This table holds shear modulus and elastic constant C33 of 7 crystals of space group P4/mmm. Each value is a SevenNet-0 result from SevenNet.

| crystal | shear modulus (GPa) | C33 (GPa) |
|---|---|---|
| BaHfAl2O6 | 93.46 | 340 |
| TaW2Mo | 49.24 | 336 |
| Ta2Ru9W | 42.24 | 316 |
| Zn2TeSe | 26.74 | 99 |
| SnPb3S4 | 22.16 | 111 |
| Al4CuRu | 21.04 | 151 |
| K2IBr | 5.23 | 33 |

Elastic constant C33 and shear modulus tend to rise together. A higher elastic constant C33 usually comes with a higher shear modulus. Al4CuRu and Zn2TeSe go against this. Al4CuRu has the higher elastic constant C33 (151 GPa against 99 GPa), yet its shear modulus is lower: 21.04 GPa against 26.74 GPa. Of all entries, BaHfAl2O6 shows the highest elastic constant C33 (340 GPa) and K2IBr the lowest (33 GPa).